## Table of elastic constant C12, formation energy and Fermi velocity for crystals of three elements

The following table gives the elastic constant C12, formation energy and Fermi velocity for 13 crystals of three elements. The values are results of PBEsol calculations run in the unnamed code.

| crystal | structure | C12 (GPa) | formation energy (eV/atom) | mean Fermi velocity (×10⁵ m/s) |
|---|---|---|---|---|
| Al2CuPt | P4/mmm | 86 | −0.612 | 10.188 |
| Al2PtIr | P4/mmm | 109 | −0.936 | 8.888 |
| InNiCu2 | F-43m | 149 | −0.017 | 8.252 |
| BaHfAs2 | R-3m | 34 | −1.076 | 5.888 |
| Sc2GeTe | R-3m | 42 | −1.074 | 5.870 |
| NiCu2Ag | I4/mmm | 142 | 0.127 | 5.715 |
| GaMo2C | R3m | 107 | −0.193 | 4.604 |
| ZrHfCu | I4mm | 73 | −0.150 | 4.077 |
| NiIrRu2 | P3m1 | 200 | 0.026 | 3.948 |
| TaCuW2 | P4mm | 204 | 0.142 | 3.887 |
| TiWGe | I4mm | 147 | −0.263 | 3.447 |
| NbCrC2 | P4/mmm | 194 | −0.152 | 3.195 |
| ZnNiRu2 | P4/mmm | 208 | 0.199 | 3.109 |

In general, the elastic constant C12 is higher where the formation energy is higher. Against this tendency, NiCu2Ag has a higher formation energy than NbCrC2 (0.127 eV/atom and −0.152 eV/atom) but a lower elastic constant C12 (142 GPa and 194 GPa). ZrHfCu and Al2PtIr also depart from the tendency. The formation energy of ZrHfCu is higher (−0.150 eV/atom compared with −0.936 eV/atom), but its elastic constant C12 is lower, at 73 GPa against 109 GPa for Al2PtIr.